# Crystals that contain bismuth: shear modulus, minimum optical phonon frequency, density and bulk modulus

The table below lists shear modulus, minimum optical phonon frequency, density and bulk modulus for 11 crystals that contain bismuth. All values were calculated with rev-vdW-DF2 in CP2K.

```json
[
  {"crystal": "RuBi2 (Pnnm)", "shear modulus (GPa)": 53.8, "min. optical phonon at Γ (cm⁻¹)": 60, "density (g/cm³)": 11.4, "bulk modulus (GPa)": 90.54},
  {"crystal": "Sr2Bi2Se5 (P-3m1)", "shear modulus (GPa)": 24.0, "min. optical phonon at Γ (cm⁻¹)": 27, "density (g/cm³)": 6.0, "bulk modulus (GPa)": 39.05},
  {"crystal": "Cd2Bi2Se5 (P-3m1)", "shear modulus (GPa)": 23.1, "min. optical phonon at Γ (cm⁻¹)": 29, "density (g/cm³)": 7.1, "bulk modulus (GPa)": 42.95},
  {"crystal": "BiSbSe3 (R3m)", "shear modulus (GPa)": 23.1, "min. optical phonon at Γ (cm⁻¹)": 47, "density (g/cm³)": 6.6, "bulk modulus (GPa)": 37.21},
  {"crystal": "ScGeBiTe4 (R3m)", "shear modulus (GPa)": 22.8, "min. optical phonon at Γ (cm⁻¹)": 32, "density (g/cm³)": 6.3, "bulk modulus (GPa)": 36.33},
  {"crystal": "Bi2TeS2 (R-3m)", "shear modulus (GPa)": 22.4, "min. optical phonon at Γ (cm⁻¹)": 46, "density (g/cm³)": 6.9, "bulk modulus (GPa)": 38.37},
  {"crystal": "Ba2Bi2Se5 (P-3m1)", "shear modulus (GPa)": 21.4, "min. optical phonon at Γ (cm⁻¹)": 25, "density (g/cm³)": 6.1, "bulk modulus (GPa)": 38.01},
  {"crystal": "SnBiSbTe4 (R3m)", "shear modulus (GPa)": 21.3, "min. optical phonon at Γ (cm⁻¹)": 33, "density (g/cm³)": 6.6, "bulk modulus (GPa)": 33.46},
  {"crystal": "BaLiBi (P-6m2)", "shear modulus (GPa)": 19.2, "min. optical phonon at Γ (cm⁻¹)": 65, "density (g/cm³)": 5.7, "bulk modulus (GPa)": 27.17},
  {"crystal": "CdBi4Te7 (P-3m1)", "shear modulus (GPa)": 17.7, "min. optical phonon at Γ (cm⁻¹)": 18, "density (g/cm³)": 7.3, "bulk modulus (GPa)": 33.84},
  {"crystal": "Ag2PbBiI (P3m1)", "shear modulus (GPa)": 5.5, "min. optical phonon at Γ (cm⁻¹)": 20, "density (g/cm³)": 7.8, "bulk modulus (GPa)": 29.51}
]
```

Crystals with a higher shear modulus mostly have a higher bulk modulus as well. It is a tendency, not a strict rule. Compare BiSbSe3 with Bi2TeS2. BiSbSe3 has the higher shear modulus of the two, 23.1 GPa against 22.4 GPa. Its bulk modulus is still lower, 37.21 GPa against 38.37 GPa.

ScGeBiTe4 and Ba2Bi2Se5 also go against the tendency. With 22.8 GPa against 21.4 GPa, ScGeBiTe4 has the higher shear modulus. Its bulk modulus of 36.33 GPa is still lower than the 38.01 GPa of Ba2Bi2Se5. The bulk modulus ranges from 27.17 GPa for BaLiBi to 90.54 GPa for RuBi2.